In the table that follows, each of 15 crystals of space group Pm is listed with its longitudinal speed of sound, Debye temperature and maximum zone-centre phonon frequency without LO shift, as calculated in MACE 0.3.16 with MACE-MPA-0.

\begin{tabular}{lrrr}
\hline
crystal & longitudinal speed of sound (km/s) & elastic Debye temperature (K) & max. phonon at Γ, no LO shift (cm⁻¹) \\
\hline
Ge2BiSb3Te8 & 2.780 & 128.12 & 145.12 \\
ScNbNi2 & 5.022 & 285.92 & 207.20 \\
Pt3Ir5WMo7 & 5.688 & 418.99 & 217.69 \\
Mg4ZnCdAs4 & 4.036 & 252.40 & 255.92 \\
Mg3Zn4CdTe8 & 3.607 & 193.06 & 256.29 \\
In3BiAsP & 3.330 & 164.91 & 277.85 \\
Al3Ga2InSb6 & 4.103 & 235.80 & 292.56 \\
Zr3HfS8 & 4.982 & 323.42 & 328.89 \\
NiPtSiGe & 4.775 & 332.74 & 361.41 \\
Zr7NiSi8 & 6.366 & 467.49 & 371.24 \\
ZrTi2NbSi4 & 7.338 & 556.01 & 392.42 \\
CoNi6IrSi8 & 6.259 & 475.35 & 398.21 \\
Y2GaInN4 & 5.308 & 351.13 & 581.65 \\
ZrSi2GeO8 & 9.098 & 811.95 & 856.48 \\
HfSi5N8 & 8.291 & 608.21 & 985.66 \\
\hline
\end{tabular}

The maximum zone-centre phonon frequency without LO shift ranges from 145.12 cm⁻¹ for Ge2BiSb3Te8 up to 985.66 cm⁻¹ for HfSi5N8. There is a general tendency for the Debye temperature to be higher in crystals whose maximum zone-centre phonon frequency without LO shift is higher, even if not every pair follows it. In3BiAsP and ScNbNi2 go against this tendency. In3BiAsP has the higher maximum zone-centre phonon frequency without LO shift (277.85 cm⁻¹ against 207.20 cm⁻¹), yet its Debye temperature is lower: 164.91 K against 285.92 K.